Calculated electron affinity, layer spacing and band gap of sheets that contain platinum

Listed here are 11 sheets that contain platinum with their electron affinity, layer spacing and band gap, calculated at the PBE+D3(BJ) level using VASP 6.6.1.

```
crystal,form,electron affinity (eV),layer spacing (Å),band gap (eV)
NiPtO4,2 layers,6.79,4.404,0.49
PtSeS,4 layers,4.47,4.775,0.00
Pt5Se8S2,2 layers,4.60,4.979,0.30
PtSe2,"parallel, Se over a deeper Se",4.56,4.980,0.22
Pt3SnS8,2 layers,4.87,5.066,0.93
Pt4SnSe10,2 layers,4.63,5.195,0.33
Pt3SnSe6S2,2 layers,4.64,5.295,0.63
HfPtS4,3 layers,5.14,5.611,0.85
PtS2,"turned 180°, S over S",4.65,6.011,1.38
ZrPtSn2Se8,2 layers,5.32,6.011,0.37
PtTe2,"parallel, Te over Te",4.17,6.585,0.27
```

At 6.79 eV, the electron affinity of NiPtO4 is the largest in the set. The smallest electron affinity belongs to PtTe2, with 4.17 eV. Where one crystal has a larger electron affinity than another, its band gap is in most cases larger too.

Compared with PtS2, NiPtO4 has a larger electron affinity, 6.79 eV against 4.65 eV. Its band gap, however, is smaller: 0.49 eV for NiPtO4 and 1.38 eV for PtS2. Pt4SnSe10 and PtS2 are almost alike in electron affinity, at 4.63 eV and 4.65 eV, while their band gap differs clearly, being 0.33 eV for Pt4SnSe10 and 1.38 eV for PtS2.